Bulk modulus, density and maximum zone-centre phonon frequency without LO shift of crystals of space group I-4m2

We calculated the bulk modulus, density and maximum zone-centre phonon frequency without LO shift of 9 crystals of space group I-4m2 with PBE, using VASP 6.6.1, and collect the values below.

```
crystal     bulk modulus (GPa)  density (g/cm³)  max. phonon at Γ, no LO shift (cm⁻¹)
Zn2HgTe2Se               43.60              6.2                                180.16
Al3BiSb2                 45.78              4.7                                315.97
In3SbP2                  49.95              4.9                                285.56
Cd4HgS5                  53.25              5.1                                275.12
Si2Ge3Sn                 61.57              4.5                                372.13
Be4CdSe5                 67.75              4.6                                564.96
Al2GaAs2P                70.23              3.7                                404.61
AlGa4P5                  77.96              3.7                                444.78
AlGa2As2N                81.31              4.8                                443.77
```

Crystals that contain gallium (3 in the table) reach a mean density of 4.1 g/cm³, compared with 5.0 g/cm³ for the rest. Crystals with a higher density mostly have a lower maximum zone-centre phonon frequency without LO shift. Be4CdSe5 and Al2GaAs2P go against this tendency. Be4CdSe5 has the higher density (4.6 g/cm³ against 3.7 g/cm³), yet its maximum zone-centre phonon frequency without LO shift, 564.96 cm⁻¹, is higher than that of Al2GaAs2P, 404.61 cm⁻¹.